Here we consider 12 sheets that contain sulfur and report their ionisation energy and effective electron mass, which were calculated at the LDA level with VASP.

```
crystal              form  ionisation energy (eV)  electron mass (mₑ)
SnPbSeS      single layer                     4.3                0.13
PbS          single layer                     4.5                0.15
MnSnP2Se4S2  single layer                     5.0                1.20
Cd2SeS       single layer                     5.3                0.51
NbSI2        single layer                     5.4                0.29
MoS2             2 layers                     5.6                0.64
PtSnSeS3     single layer                     5.9                0.56
SnSeS            2 layers                     6.1                0.32
GaIn3Se3S    single layer                     6.2                0.18
MoS3         single layer                     6.2                1.05
HfS2         single layer                     6.4                0.39
PtS2         single layer                     6.5                0.36
```

The largest effective electron mass in the table belongs to MnSnP2Se4S2 (1.20 mₑ), and the smallest to SnPbSeS (0.13 mₑ). The effective electron mass does not follow the ionisation energy in any recognizable way across these crystals.